# Comparing band gaps in crystals that contain scandium

Using Quantum ESPRESSO with PW91, the band gaps were calculated for 12 crystals that contain scandium. The table below shows what came out. Before these calculations, the crystal structures had been relaxed with PBE. We should keep in mind that the mean atomic mass is not a calculated result. It is simply read off from the formula.

| crystal | structure | band gap (eV) | mean atomic mass (u) |
|---|---|---|---|
| ScHf3 | P6_3/mmc | 0.00 | 145.1 |
| Sc3Al2N5 | Immm | 0.66 | 25.9 |
| Y3Sc2InN6 | P3m1 | 0.51 | 46.3 |
| ScAlGa2N4 | R3m | 1.28 | 33.4 |
| KScO2 | R-3m | 3.68 | 29.0 |
| Sc5InN6 | C2/m | 0.68 | 35.3 |
| ScAuGe | P4/nmm | 0.00 | 104.9 |
| ScTaB4 | Pmmm | 0.00 | 44.9 |
| ScNi2Si2 | I4/mmm | 0.00 | 43.7 |
| Sc2AlGaIn2N6 | Pm | 1.59 | 41.7 |
| Sc5AlN6 | C2/m | 0.26 | 28.0 |
| ScInGeTe4 | Cmme | 0.00 | 106.1 |

In this table, a larger band gap mostly comes with a lower mean atomic mass. We should read this as a tendency, since not every pair of crystals follows it. We can see an exception when we compare Sc2AlGaIn2N6 with Sc5AlN6. Sc2AlGaIn2N6 has the larger band gap (1.59 eV against 0.26 eV), and yet its mean atomic mass of 41.7 u is higher than the 28.0 u of Sc5AlN6. Likewise, Y3Sc2InN6 and ScNi2Si2 do not fit the tendency. The band gap of Y3Sc2InN6 (0.51 eV) is larger than that of ScNi2Si2 (0.00 eV), while the mean atomic mass of Y3Sc2InN6 (46.3 u) is higher than the mean atomic mass of ScNi2Si2 (43.7 u).